### Crystals that contain sulfur: elastic constant C12 and shear modulus

Calculations with SevenNet-0 in SevenNet 0.13.0 gave the elastic constant C12 and shear modulus of 9 crystals that contain sulfur, which are listed here.

| crystal | structure | C12 (GPa) | shear modulus (GPa) |
|---|---|---|---|
| CaYSbS | P4/mmm | 53 | 25 |
| Mn5HgSe2S4 | P3m1 | 45 | 5 |
| ZrSn3TeS7 | R3m | 20 | 14 |
| CaCuS2 | P4/mmm | 74 | 16 |
| AlInS3 | P6_3/mmc | 73 | 22 |
| ZnCd3S4 | P-43m | 49 | 18 |
| BeS | wurtzite | 67 | 50 |
| In4CdSb4S | R3m | 29 | 12 |
| Zn2TeS | P3m1 | 45 | 14 |

Crystals with a higher shear modulus tend to have a higher elastic constant C12. The tendency does not hold for CaYSbS and CaCuS2. The shear modulus of CaYSbS is higher, 25 GPa against 16 GPa, but its elastic constant C12, 53 GPa, is lower than that of CaCuS2, 74 GPa.